For 14 crystals that contain hafnium I have computed the bulk modulus and shear modulus with SevenNet-l3i5, using SevenNet. The results are collected in the table below. I have included the mean atomic mass for reference. It is taken from the formula, not computed.

| crystal | mean atomic mass (u) | bulk modulus (GPa) | shear modulus (GPa) |
|---|---|---|---|
| HfTi4N5 (C2/m) | 44.0 | 281.7 | 136 |
| Hf2Si4SnPbO16 (Imm2) | 43.8 | 204.0 | 109 |
| ZrHf3O8 (C2/c) | 62.9 | 166.7 | 41 |
| Zr2Hf2Ni7Ge6 (Fmmm) | 81.5 | 162.3 | 59 |
| Hf4AlGeC2 (P-6m2) | 104.7 | 137.9 | 63 |
| Sr2HfTiO6 (Amm2) | 49.8 | 135.5 | 75 |
| Sr2HfPbO6 (Fm-3m) | 65.7 | 132.2 | 66 |
| ZrHfTi2Si8 (Pm) | 49.2 | 131.9 | 72 |
| Hf3As2 (C2/m) | 137.1 | 131.0 | 49 |
| SrHfTiPbO6 (Pmm2) | 61.7 | 121.5 | 51 |
| HfTiPb2O6 (P4mm) | 73.7 | 99.5 | 41 |
| HfGeN2O (Cm) | 59.0 | 88.1 | 44 |
| SrMgHfTiO6 (Pmm2) | 43.4 | 86.8 | 45 |
| ZrHf4SnO12 (I222) | 62.0 | 62.0 | 11 |

A higher shear modulus goes, in most cases, with a higher bulk modulus. Consider ZrHfTi2Si8 and ZrHf3O8. The shear modulus is 72 GPa for ZrHfTi2Si8 and 41 GPa for ZrHf3O8, so ZrHfTi2Si8 has the higher shear modulus. Its bulk modulus, however, is lower: 131.9 GPa, as against 166.7 GPa. Of the crystals in the table, HfTi4N5 has the highest bulk modulus, 281.7 GPa, and ZrHf4SnO12 the lowest, 62.0 GPa.